## Crystals that contain tin compared by formation energy and elastic constant C12

Calculated values of formation energy and elastic constant C12 for 15 crystals that contain tin are collected in the table. The calculations used PET-OMat-S in UPET.

| crystal | structure | formation energy (eV/atom) | C12 (GPa) |
|---|---|---|---|
| FeRu2Sn | Heusler | 0.01 | 157.28 |
| Ni2CuSn | F-43m | −0.06 | 151.49 |
| SiGe4SnN8 | R3m | −0.03 | 113.09 |
| Si2SnC5 | P3m1 | 0.81 | 98.80 |
| SiSn3C4 | P-43m | 0.56 | 95.72 |
| Ag2AuSn | P-6m2 | 0.04 | 91.02 |
| Si2GeSnC2 | P3m1 | 0.38 | 62.45 |
| AuSnSb | P2_13 | −0.13 | 60.71 |
| CuAuSn2 | P-6m2 | −0.13 | 59.82 |
| MgCdSn2P4 | I-4 | −0.22 | 42.30 |
| Na2Al2SiSn | P4mm | −0.11 | 27.47 |
| Ge7Sn3 | R3m | 0.07 | 27.28 |
| MgSnTe2 | R-3m | −0.54 | 25.03 |
| Ca2Sn | antifluorite | −0.62 | 14.05 |
| Cs2SnPbCl6 | P4/mmm | −1.66 | 8.74 |

As a rule, a higher elastic constant C12 goes with a higher formation energy in this table. Against the trend, the formation energy of Ni2CuSn (−0.06 eV/atom) is lower than that of Si2GeSnC2 (0.38 eV/atom), even though the elastic constant C12 of Ni2CuSn is higher, 151.49 GPa against 62.45 GPa. The same kind of exception occurs for FeRu2Sn against SiSn3C4. With 157.28 GPa, FeRu2Sn has the higher elastic constant C12 of the two (95.72 GPa for SiSn3C4), while its formation energy of 0.01 eV/atom is lower than the 0.56 eV/atom of SiSn3C4. Taking the 3 crystals that contain carbon as one group, their mean formation energy is 0.58 eV/atom, against −0.28 eV/atom for the rest. Looking at the formation energy alone, the range runs from −1.66 eV/atom for Cs2SnPbCl6 to 0.81 eV/atom for Si2SnC5.